**Poisson's ratio and elastic constant C44 of crystals that contain oxygen**

This table covers 14 crystals that contain oxygen. Its columns give the Poisson's ratio and elastic constant C44. The numbers come from PBE+D3(BJ) calculations run in CP2K.

```
crystal,structure,Poisson's ratio,C44 (GPa)
Bi2SO2,I4/mmm,0.38,3.7
RbKSn2O3,R-3m,0.24,9.2
Bi2SeO2,I4/mmm,0.32,19.6
GaPO4,I-4,0.22,23.0
Ba3PbO,Pm-3m,0.20,28.6
CsBiO2,R-3m,0.28,29.6
KBiO2,R-3m,0.26,35.7
Sr3PbO,Pm-3m,0.17,39.3
CdO,rock salt,0.34,45.0
ZnSnO3,R32,0.34,49.2
Ca3PbO,Pm-3m,0.16,52.0
ZnO,zinc blende,0.38,60.3
SrSnO3,cubic perovskite,0.22,84.9
SnO2,rutile,0.30,85.0
```

In Ca3PbO 0.16, Sr3PbO 0.17, Ba3PbO 0.20, the other elements stay the same. Only one element moves down a group. The Poisson's ratio goes up at every step of this series. Sorting the crystals by Poisson's ratio does not sort them by elastic constant C44. No clear link between the two appears here. Let us compare averages. The 3 crystals that contain lead have a mean Poisson's ratio of 0.18. The rest have a mean Poisson's ratio of 0.30.